For 12 films that contain oxygen, the table gives ionisation energy, electron affinity and minimum direct gap. The values come from r2SCAN+rVV10 calculations that I run in the unnamed plane-wave code. Before these calculations, PBEsol serves to relax the crystal structures.

| crystal | crystal structure | film | ionisation energy (eV) | electron affinity (eV) | minimum direct gap (eV) |
|---|---|---|---|---|---|
| Zr3S2O4(100) | – | 8 Å, S at the surface | 6.89 | 5.2 | 2.2 |
| AlIn2Cu3O6(100) | C2/m | 10.1 Å | 4.99 | 4.4 | 1.1 |
| AlInCu2O4(10-10) | P-3m1 | 5.3 Å | 5.03 | 4.1 | 1.5 |
| Mg2As2O7(110) | C2/m | 5.1 Å | 8.05 | 4.0 | 4.1 |
| Mg4ZnO5(100) | C2/m | 4.3 Å | 4.53 | 3.6 | 0.9 |
| ZrO2(100) | – | 8 Å, O at the surface | 7.65 | 3.6 | 4.0 |
| SiGeN2O(100) | P2_1 | 14.4 Å | 7.06 | 3.5 | 3.6 |
| SrYCoO4(100) | I4mm | 7.4 Å | 3.43 | 3.1 | 0.6 |
| HfO2(100) | Pca2_1 | 7.8 Å | 7.53 | 3.0 | 4.5 |
| NaMoSO(11-20) | R3m | 6.1 Å | 3.10 | 2.9 | 0.5 |
| La2ScInO6(010) | P2_1/c | 11.7 Å | 5.93 | 2.6 | 3.4 |
| La3YO6(11-20) | P3m1 | 5.8 Å | 3.92 | 1.1 | 3.0 |

Of all the crystals here, Mg2As2O7(110) comes out with the highest ionisation energy (8.05 eV), while NaMoSO(11-20) has the lowest (3.10 eV). As a rule, though not a strict one, a crystal with a larger minimum direct gap also has a higher ionisation energy. Against this tendency, La3YO6(11-20) has a larger minimum direct gap than AlIn2Cu3O6(100) (3.0 eV against 1.1 eV) and yet a lower ionisation energy (3.92 eV against 4.99 eV).